Exercise: Fermi velocity and formation energy of crystals that contain tin

Below are 8 crystals that contain tin. Their Fermi velocity and formation energy were computed at the SCAN level with VASP.

\begin{tabular}{lrr}
\hline
crystal & mean Fermi velocity (×10⁵ m/s) & formation energy (eV/atom) \\
\hline
MgAuSn (half-Heusler) & 10.500 & -0.656 \\
ScNi2Sn (Heusler) & 3.966 & -0.585 \\
Pd3Sn (Fm-3m) & 8.862 & -0.459 \\
AgPd2Sn (F-43m) & 9.911 & -0.255 \\
Ni2AgSn (Heusler) & 6.598 & 0.002 \\
Ag2AuSn (Heusler) & 11.935 & 0.056 \\
Ni2AgSn (F-43m) & 6.216 & 0.158 \\
SnSb (zinc blende) & 4.780 & 0.251 \\
\hline
\end{tabular}

Does the formation energy follow the Fermi velocity? For these crystals, no clear pattern emerges. Consider only the 3 crystals that contain nickel. Their mean Fermi velocity comes to 5.593 ×10⁵ m/s. The remaining crystals give a mean of 9.198 ×10⁵ m/s.